# Computed formation energy and band gap of crystals that contain barium

Using CP2K 2026.2 at the PBEsol level, we obtain the formation energy and band gap of 8 crystals that contain barium, listed in the table. Unlike the other columns, the mean atomic mass results from the formula alone.

| crystal | structure | mean atomic mass (u) | formation energy (eV/atom) | band gap (eV) |
|---|---|---|---|---|
| BaAgBi | P6_3/mmc | 151 | -0.6226 | 0.00 |
| Ba4BiSb | Cmcm | 147 | -0.8302 | 0.00 |
| BaAgAs | P6_3/mmc | 107 | -0.7794 | 0.00 |
| BaGe | Cmcm | 105 | -0.6569 | 0.00 |
| Ba2PbO4 | I4/mmm | 78 | -2.0131 | 1.41 |
| BaZr2PbO6 | Pmm2 | 62 | -2.9735 | 3.28 |
| Ba2VAsN4 | P4mm | 57 | -0.6402 | 0.00 |
| BaSrSb4O12 | P2/m | 50 | -1.7661 | 3.03 |

Among the crystals, BaAgBi reaches the highest formation energy with -0.6226 eV/atom, while BaZr2PbO6 shows the lowest formation energy with -2.9735 eV/atom. In most cases a higher formation energy comes with a smaller band gap. BaSrSb4O12 departs from this tendency. Its formation energy is higher than that of Ba2PbO4 (-1.7661 eV/atom against -2.0131 eV/atom), but its band gap is larger (3.03 eV against 1.41 eV). The mean formation energy is -2.2509 eV/atom among the 3 crystals that contain oxygen and -0.7059 eV/atom among the others.